In this example we look at 13 crystals of three elements. For each of them the table gives the Fermi velocity and degree of spin polarisation near the Fermi level, all calculated with PBEsol using Quantum ESPRESSO 7.5. Before these calculations, the crystal structures had already been relaxed with a different method, PBE.

<table>
<tr><th>crystal</th><th>structure</th><th>mean Fermi velocity (×10⁵ m/s)</th><th>degree of spin polarisation (%)</th></tr>
<tr><td>CoBC</td><td>P-6m2</td><td>1.866</td><td>87.5</td></tr>
<tr><td>Co2NiPd</td><td>Pmm2</td><td>2.769</td><td>71.3</td></tr>
<tr><td>FeCoPd2</td><td>Cmmm</td><td>2.932</td><td>68.9</td></tr>
<tr><td>MnCoPd2</td><td>Pmmm</td><td>2.954</td><td>62.6</td></tr>
<tr><td>CoNiPt</td><td>I4mm</td><td>3.083</td><td>67.3</td></tr>
<tr><td>CoNiCu</td><td>I4mm</td><td>3.120</td><td>61.4</td></tr>
<tr><td>Cr2AsP</td><td>P-6m2</td><td>3.158</td><td>24.8</td></tr>
<tr><td>FeNiPt2</td><td>P4/mmm</td><td>3.524</td><td>54.7</td></tr>
<tr><td>CoCuAg2</td><td>R3m</td><td>3.933</td><td>62.6</td></tr>
<tr><td>MnAl2Ni</td><td>P4/mmm</td><td>4.198</td><td>18.5</td></tr>
<tr><td>Fe2NiPt</td><td>Cmmm</td><td>4.228</td><td>48.0</td></tr>
<tr><td>Al2CoCu</td><td>P4/mmm</td><td>4.874</td><td>1.7</td></tr>
<tr><td>ZrCrN2</td><td>P4/mmm</td><td>5.443</td><td>30.1</td></tr>
</table>

Reading down the column, we find that the degree of spin polarisation near the Fermi level is highest for CoBC, at 87.5 %, and lowest for Al2CoCu, at 1.7 %. The degree of spin polarisation near the Fermi level and the Fermi velocity generally move in opposite directions here: where the degree of spin polarisation near the Fermi level is higher, the Fermi velocity is usually lower. An exception can be found in CoCuAg2 and Cr2AsP. With 62.6 %, CoCuAg2 has a higher degree of spin polarisation near the Fermi level than Cr2AsP with 24.8 %, yet its Fermi velocity (3.933 ×10⁵ m/s) is higher than the Fermi velocity of Cr2AsP (3.158 ×10⁵ m/s). Likewise, ZrCrN2 and MnAl2Ni do not follow the pattern. With 30.1 %, ZrCrN2 has the higher degree of spin polarisation near the Fermi level, compared with 18.5 % for MnAl2Ni, and yet the Fermi velocity of ZrCrN2, which is 5.443 ×10⁵ m/s, is higher than that of MnAl2Ni, which is 4.198 ×10⁵ m/s. It can also help to split the table into groups. The 8 crystals that contain cobalt have a mean degree of spin polarisation near the Fermi level of 60.4 %, while the rest have a mean of 35.2 %.